Elastic constant C44 and mean nearest-neighbour distance in crystals of space group P-3m1

Below you find the elastic constant C44 and mean nearest-neighbour distance of 11 crystals of space group P-3m1. None of these values were measured. They were calculated with SevenNet-l3i5 in SevenNet. The average atomic mass is given for reference. It follows from the formula of each crystal.

| crystal | mean atomic mass (u) | C44 (GPa) | mean nearest-neighbour distance (Å) |
|---|---|---|---|
| HfMo2C3 | 67.74 | 170.84 | 2.21 |
| Zr2TaC2N | 66.90 | 147.83 | 2.29 |
| Nb4BPO2 | 55.68 | 77.40 | 2.30 |
| Cd2HgF6 | 59.93 | 32.64 | 2.38 |
| ReMoP2 | 86.03 | 153.48 | 2.43 |
| Hf4Al2CN | 99.24 | 69.54 | 2.43 |
| CoAgAs2 | 79.16 | 16.62 | 2.47 |
| ScGa2InS6 | 49.16 | 35.06 | 2.47 |
| Cr3NiPb4 | 130.44 | 38.50 | 2.79 |
| SrMg2Bi2 | 110.84 | 13.65 | 3.08 |
| KTlI2 | 124.32 | 7.31 | 3.58 |

A pattern appears when we sort by mean nearest-neighbour distance. As the mean nearest-neighbour distance becomes larger, the elastic constant C44 mostly becomes lower. Some crystals may break the pattern. Not every crystal follows this trend. Compare ReMoP2 with Nb4BPO2. ReMoP2 has the larger mean nearest-neighbour distance of the two, 2.43 Å against 2.30 Å. Yet its elastic constant C44 is higher, 153.48 GPa against 77.40 GPa.